## Formation energy, mean nearest-neighbour distance and density of crystals of space group P6_3/mcm

The table below gives the formation energy, mean nearest-neighbour distance and density of 10 crystals of space group P6_3/mcm. I calculated all values with PET-OMat-S in UPET 0.3.1.

```
crystal  formation energy (eV/atom)  mean nearest-neighbour distance (Å)  density (g/cm³)
Ta5C6                       -0.2338                               2.2050             12.3
Ru5Si3                      -0.3711                               2.4164              9.1
La5Pb3C                     -0.5417                               3.0722              7.8
Sc5Pb3                      -0.4719                               2.9663              7.1
Nb5C6                       -0.0956                               2.2209              6.6
Sc5Ru3                      -0.4310                               2.7101              5.8
V5Si3                       -0.5436                               2.4493              5.3
Sc5Sn3                      -0.6920                               2.9330              5.1
Sc5Ge3                      -0.8442                               2.7694              4.5
Sc5Si3                      -0.7666                               2.7472              3.3
```

A higher density usually goes together with a higher formation energy in this table. The tendency does not hold for Ru5Si3 and Nb5C6. The density is 9.1 g/cm³ for Ru5Si3 and 6.6 g/cm³ for Nb5C6, so it is higher for Ru5Si3, whereas the formation energy of Ru5Si3 (-0.3711 eV/atom) is lower than that of Nb5C6 (-0.0956 eV/atom). Taking the 3 crystals that contain carbon as a group, I obtain a mean formation energy of -0.2904 eV/atom, against -0.5886 eV/atom for all other entries.